# Lattice parameter a, entropy at 298 K, maximum zone-centre phonon frequency without LO shift and density of crystals of the CsCl type: calculated values

I calculated the lattice parameter a, entropy at 298 K, maximum zone-centre phonon frequency without LO shift and density of 9 crystals of the CsCl type with PET-OMAD-S, using UPET, and the values are collected below.

```
crystal  a (Å)  entropy at 298 K (J/(K·mol of atoms))  max. phonon at Γ, no LO shift (cm⁻¹)  density (g/cm³)
TlHg      3.76                                  67.91                                  60.0           12.678
SrHg      3.91                                  54.18                                  90.2            7.981
MgTl      3.61                                  47.86                                 150.5            8.069
MgAu      3.25                                  40.51                                 205.2           10.662
ScCu      3.21                                  37.00                                 194.8            5.450
MgSc      3.56                                  32.11                                 257.5            2.544
TiRe      3.08                                  29.93                                 277.7           13.262
AlNi      2.86                                  26.46                                 297.2            6.061
ScAl      3.34                                  26.45                                 292.5            3.194
```

At the top of the range in entropy at 298 K is TlHg with 67.91 J/(K·mol of atoms), at the bottom ScAl with 26.45 J/(K·mol of atoms). Most crystals with a higher maximum zone-centre phonon frequency without LO shift have a lower entropy at 298 K.

One exception is MgAu: its maximum zone-centre phonon frequency without LO shift is higher than that of ScCu (205.2 cm⁻¹ against 194.8 cm⁻¹), yet its entropy at 298 K is higher (40.51 J/(K·mol of atoms) against 37.00 J/(K·mol of atoms)). Split by whether they contain scandium, the crystals give mean entropies at 298 K of 31.85 J/(K·mol of atoms) (the 3 that do) and 44.48 J/(K·mol of atoms) (the rest).